Using ABINIT with PBE, net spin moments per atom were computed for 6 crystals with the cubic perovskite structure, and these values make up the table below. Unlike the other columns, the mean atomic mass comes from the chemical formula, not from the calculations.

```
crystal  net moment per atom (μB)  mean atomic mass (u)
MgMnO3                      0.600                 25.45
RuBiO3                      0.217                 71.61
TiBiO3                      0.030                 60.97
CaRuO3                      0.341                 37.83
CaOsS3                      0.365                 65.30
MgCrO3                      0.400                 24.86
```

Mean atomic mass and net spin moment per atom tend to move in opposite directions here, a higher mean atomic mass mostly coming with a smaller net spin moment per atom. MgMnO3 runs against this trend. Its mean atomic mass is higher than that of MgCrO3 (25.45 u against 24.86 u), yet its net spin moment per atom is larger (0.600 μB against 0.400 μB). Of all entries, MgMnO3 shows the largest net spin moment per atom (0.600 μB), while TiBiO3 shows the smallest (0.030 μB).